This table reports calculated surface energy, electron affinity and ionisation energy for 10 films that contain oxygen. All values come from PBE calculations performed in GPAW with local orbitals.

```
crystal        crystal structure    film  surface energy (J/m²)  electron affinity (eV)  ionisation energy (eV)
TiSiO4(100)               Pmn2_1   4.2 Å                    1.9                   6.047                   6.484
MgSiO3(100)                 C2/m   5.2 Å                    1.1                   3.746                   6.353
SiO2(110)                    I-4  12.5 Å                    1.6                   3.646                   7.832
WPbO4(001)                I4_1/a   9.2 Å                    0.3                   4.106                   7.204
ZrO2(001)                 P2_1/c   5.3 Å                    1.3                   3.341                   7.045
TeO2(010)             P2_12_12_1   7.7 Å                    0.4                   2.358                   5.281
MgZnO2(11-20)               P3m1   4.9 Å                    1.3                   3.575                   5.730
AgIO4(110)                 I-42m  14.7 Å                    0.2                   6.192                   6.600
TiO2(001)               I4_1/amd   9.7 Å                    1.1                   4.890                   6.238
ZnO(110)               rock salt   6.1 Å                    1.6                   5.253                   5.301
```

Among the crystals in the table, TiSiO4(100) has the highest surface energy, at 1.9 J/m², and AgIO4(110) has the lowest surface energy, at 0.2 J/m². No clear relation between electron affinity and surface energy is apparent in this table. The mean surface energy is 1.5 J/m² for the 3 entries that contain silicon and 0.9 J/m² for all other entries.